**Screening point defects in crystals that contain nitrogen by defect formation energy and gap between filled and empty levels**

The defect formation energy and gap between filled and empty levels shown below for 18 point defects in crystals that contain nitrogen were calculated with PBE, with every run done in VASP.

```json
[
  {"crystal": "Si3Ge3N8", "crystal structure": "R3", "defect": "Si vacancy, cell of 27 atoms", "defect formation energy (eV)": 9.63, "gap between filled and empty levels (eV)": 0.03},
  {"crystal": "SiGeN2O", "crystal structure": "Cm", "defect": "O vacancy, −1.5% biaxial strain in the (001) plane, cell of 34 atoms", "defect formation energy (eV)": 3.91, "gap between filled and empty levels (eV)": 3.55},
  {"crystal": "ScGaN2", "crystal structure": "Cm", "defect": "Sc-on-Ga antisite, +1% biaxial strain in the (11-20) plane, cell of 32 atoms", "defect formation energy (eV)": -2.73, "gap between filled and empty levels (eV)": 2.36},
  {"crystal": "B3PN2", "crystal structure": "Cm", "defect": "B-on-P antisite (site 2 of 2), cell of 36 atoms", "defect formation energy (eV)": -0.06, "gap between filled and empty levels (eV)": 0.08},
  {"crystal": "GaAl3N4", "crystal structure": "Pmc2_1", "defect": "H interstitial, cell of 33 atoms", "defect formation energy (eV)": 3.22, "gap between filled and empty levels (eV)": 0.00},
  {"crystal": "ScIn2N3", "crystal structure": "Cmc2_1", "defect": "In vacancy (site 1 of 2), cell of 23 atoms", "defect formation energy (eV)": 6.10, "gap between filled and empty levels (eV)": 0.12},
  {"crystal": "Ba2Zr2N3F3", "crystal structure": "P-4m2", "defect": "F vacancy (4-fold site), cell of 29 atoms", "defect formation energy (eV)": 5.88, "gap between filled and empty levels (eV)": 0.67},
  {"crystal": "In5BN6", "crystal structure": "Cm", "defect": "In interstitial, cell of 37 atoms", "defect formation energy (eV)": 3.71, "gap between filled and empty levels (eV)": 0.00},
  {"crystal": "InAlN2", "crystal structure": "P3m1", "defect": "In vacancy (site 3 of 3), cell of 35 atoms", "defect formation energy (eV)": 5.47, "gap between filled and empty levels (eV)": 0.00},
  {"crystal": "GaAlN2", "crystal structure": "P3m1", "defect": "Al-on-Ga antisite (site 2 of 2), cell of 32 atoms", "defect formation energy (eV)": -1.91, "gap between filled and empty levels (eV)": 2.73},
  {"crystal": "GaIn2B3P3N3", "crystal structure": "P31m", "defect": "B interstitial, cell of 37 atoms", "defect formation energy (eV)": 3.11, "gap between filled and empty levels (eV)": 0.00},
  {"crystal": "NiN2O6", "crystal structure": "Pa-3", "defect": "Ni vacancy, cell of 35 atoms", "defect formation energy (eV)": 2.79, "gap between filled and empty levels (eV)": 0.00},
  {"crystal": "Sc3AlN4", "crystal structure": "C2/m", "defect": "Al-on-Sc antisite (site 2 of 2), cell of 32 atoms", "defect formation energy (eV)": 1.83, "gap between filled and empty levels (eV)": 0.48},
  {"crystal": "TaAlN2O", "crystal structure": "Cc", "defect": "N vacancy (next to 1 Al and 2 Ta), cell of 39 atoms", "defect formation energy (eV)": 4.35, "gap between filled and empty levels (eV)": 0.24},
  {"crystal": "Al3Ga2InN6", "crystal structure": "Cm", "defect": "N vacancy (next to 3 Al and 1 Ga), cell of 35 atoms", "defect formation energy (eV)": 4.80, "gap between filled and empty levels (eV)": 0.00},
  {"crystal": "Sc6GaIn2N9", "crystal structure": "P-31m", "defect": "N vacancy (site 2 of 3), cell of 35 atoms", "defect formation energy (eV)": 3.69, "gap between filled and empty levels (eV)": 0.00},
  {"crystal": "Li16Nb2N8O", "crystal structure": "R-3", "defect": "F interstitial, cell of 28 atoms", "defect formation energy (eV)": -2.19, "gap between filled and empty levels (eV)": 0.00},
  {"crystal": "Ga5InN6", "crystal structure": "Pm", "defect": "In-on-Ga antisite (site 3 of 5), cell of 24 atoms", "defect formation energy (eV)": 1.42, "gap between filled and empty levels (eV)": 0.83}
]
```

The gap between filled and empty levels and the defect formation energy appear to vary independently here. The defect energies are given for neutral defects, with atoms exchanged with the pure elements.